For 13 crystals of three elements, the table gives density, volume per atom and formation energy. Everything in it was computed with LDA in CP2K. The mean atomic mass isn't a calculated result. It follows directly from the formula.

```
crystal            density (g/cm³)  volume per atom (Å³)  mean atomic mass (u)  formation energy (eV/atom)
ZnCuO2 (P-4m2)                5.95                 11.24                  40.2                       -1.08
YSc2N3 (Immm)                 5.12                 11.94                  36.8                       -2.27
Y2In5N7 (R-3m)                7.87                 12.81                  60.7                       -0.65
Mg3Zn2S5 (I4/mmm)             3.66                 16.53                  36.4                       -1.17
LaGa3Cu (I4mm)                7.51                 18.21                  82.3                       -0.59
Al4AsP3 (Pm)                  2.71                 21.15                  34.5                       -0.31
Sn4PbS5 (I4/mmm)              5.98                 23.39                  84.2                       -0.51
Sn2SeS (Amm2)                 6.06                 23.87                  87.1                       -0.43
Mg8SiPb3 (Pm-3m)              4.73                 24.67                  70.3                       -0.12
CdSnTe2 (R-3m)                7.10                 28.43                 121.6                       -0.25
Bi4SeS (P3m1)                 9.12                 28.75                 157.8                       -0.15
ScAlTe3 (P3m1)                5.05                 29.88                  90.9                       -0.64
Bi2Te2Se (R-3m)               8.01                 31.19                 150.4                       -0.27
```

There is a general tendency for the mean atomic mass to be higher where the volume per atom is larger, with some exceptions. Al4AsP3 and ZnCuO2 go against it. The volume per atom of Al4AsP3 is larger than that of ZnCuO2 (21.15 Å³ and 11.24 Å³), but the mean atomic mass of Al4AsP3 is lower: 34.5 u compared with 40.2 u. The mean volume per atom is 29.83 Å³ among the 3 crystals that contain tellurium and 19.26 Å³ among the remaining ones.